Here we look at 16 films that contain aluminium. The table shows their surface energy and mean nearest-neighbour distance. We calculated these values with PET-OMAD-S, using UPET 0.3.1.

```
crystal          crystal structure    film  surface energy (J/m²)  mean nearest-neighbour distance (Å)
AlAs(001)                rock salt   5.2 Å                   0.32                               2.5206
AlSb(11-20)               wurtzite  10.9 Å                   0.56                               2.6423
Al4Sb3As(11-20)                R3m   6.4 Å                   0.63                               2.5760
AlInP2(11-20)                 P3m1   4.0 Å                   0.67                               2.3563
AlIn2P3(010)                    Cc   7.0 Å                   0.69                               2.3999
Al2Ga(100)                    C2/m   7.0 Å                   0.71                               2.8311
Al6Sb2AsP3(100)                 C2   6.1 Å                   0.74                               2.4007
Al2Cd(100)                  I4/mmm   7.6 Å                   0.82                               2.8135
Al6Cu(100)                    C2/m  13.3 Å                   1.09                               2.6641
Al7Cu(11-20)                  R-3m   7.1 Å                   1.14                               2.6567
Al2PtRh(110)                P4/mmm  11.0 Å                   1.29                               2.5381
TiAl(11-20)                WC type   5.7 Å                   1.65                               2.6583
InAlN2(110)                  I-42d  10.0 Å                   1.86                               1.9229
NbAl2Ru(100)                 I-4m2   7.9 Å                   1.93                               2.5859
Nb2AlC(11-20)             P6_3/mmc   6.2 Å                   2.64                               2.2366
Sc3Al2N5(100)                 C2/m  17.6 Å                   2.98                               2.0502
```

Which crystal has the largest mean nearest-neighbour distance? The answer is Al2Ga(100), with 2.8311 Å. The smallest mean nearest-neighbour distance is found for InAlN2(110), with 1.9229 Å. The mean nearest-neighbour distance does not rise or fall in any clear way with the surface energy. For these crystals, the two seem unrelated.